Calculated minimum direct gap, formation energy, density and volume per atom for crystals of space group Pbcn

Here we give calculated minimum direct gap, formation energy, density and volume per atom for 7 crystals of space group Pbcn. All values come from r2SCAN runs in VASP 6.6.1.

<table>
<tr><th>crystal</th><th>minimum direct gap (eV)</th><th>formation energy (eV/atom)</th><th>density (g/cm³)</th><th>volume per atom (Å³)</th></tr>
<tr><td>PbSe2</td><td>0.482</td><td>−0.34</td><td>6.442</td><td>31.37</td></tr>
<tr><td>TiSe2</td><td>0.285</td><td>−1.19</td><td>5.150</td><td>22.12</td></tr>
<tr><td>CdCl2</td><td>3.201</td><td>−1.32</td><td>4.114</td><td>24.66</td></tr>
<tr><td>TiS2</td><td>0.629</td><td>−1.41</td><td>3.236</td><td>19.16</td></tr>
<tr><td>ZnF2</td><td>4.350</td><td>−2.59</td><td>5.024</td><td>11.39</td></tr>
<tr><td>TiO2</td><td>3.042</td><td>−3.36</td><td>4.307</td><td>10.26</td></tr>
<tr><td>ZrO2</td><td>4.845</td><td>−3.76</td><td>5.474</td><td>12.46</td></tr>
</table>

On the whole, entries whose volume per atom is larger also show a higher formation energy. Compare CdCl2 and TiSe2: CdCl2 has the larger volume per atom, 24.66 Å³ against 22.12 Å³, yet its formation energy of −1.32 eV/atom is lower than the −1.19 eV/atom found for TiSe2. The series TiO2 10.26 Å³, TiS2 19.16 Å³, TiSe2 22.12 Å³ shows the volume per atom going up at each step down the group. In this set, the volume per atom is largest for PbSe2 (31.37 Å³) and smallest for TiO2 (10.26 Å³).